Below are 11 point defects in crystals that contain tungsten with their change in volume per atom, distance to the site's neighbours and density of states near the Fermi level. The values come from r2SCAN calculations run in the unnamed code.

| crystal | crystal structure | defect | change in volume (%) | mean distance to neighbours (Å) | DOS within 0.4 eV of the Fermi level (states/eV per atom) |
|---|---|---|---|---|---|
| W3Mo | Cmmm | 25% Cr | -1.464 | 2.711 | 0.5 |
| ZrHfTi2W8 | P3m1 | 25% Nb | 0.156 | 3.142 | 0.5 |
| HfWO4 | P-1 | 16.7% Nb | 0.374 | 2.097 | 0.4 |
| WMo2 | CdI2 type | Ta-doped, cell of 27 atoms | 0.391 | 2.756 | 0.5 |
| TaW2 | Fmmm | 12.5% Nb, −1.2% biaxial strain in the (001) plane | 0.708 | 2.957 | 0.6 |
| WC | WC type | F-doped, cell of 36 atoms | 0.817 | 2.288 | 0.2 |
| Ta2W2CN3 | Cmm2 | Hf-doped, cell of 32 atoms | 0.888 | 2.251 | 0.1 |
| TiTaW2 | P2/m | 6.25% Bi | 1.580 | 3.043 | 0.9 |
| NbCrW2N4 | P3m1 | 4.17% S | 1.984 | 2.326 | 0.4 |
| W2Mo3Si3 | Ibam | Bi-doped, cell of 32 atoms | 3.189 | 2.716 | 0.6 |
| TaWO4 | P-42_1m | Cl-doped, cell of 24 atoms | 3.804 | 2.410 | 0.3 |

The distance to the site's neighbours is largest for ZrHfTi2W8 with 25% Nb, at 3.142 Å, and smallest for HfWO4 with 16.7% Nb, at 2.097 Å. There is a broad trend in the table. A larger distance to the site's neighbours tends to go with a higher density of states near the Fermi level, though not in every case.

ZrHfTi2W8 with 25% Nb and Bi-doped W2Mo3Si3 go against this. Although ZrHfTi2W8 with 25% Nb has the larger distance to the site's neighbours of the two (3.142 Å and 2.716 Å), its density of states near the Fermi level of 0.5 states/eV per atom is lower than the 0.6 states/eV per atom of Bi-doped W2Mo3Si3. F-doped WC and HfWO4 with 16.7% Nb also go against the tendency. F-doped WC has the larger distance to the site's neighbours (2.288 Å against 2.097 Å), yet its density of states near the Fermi level is lower than that of HfWO4 with 16.7% Nb: 0.2 states/eV per atom against 0.4 states/eV per atom.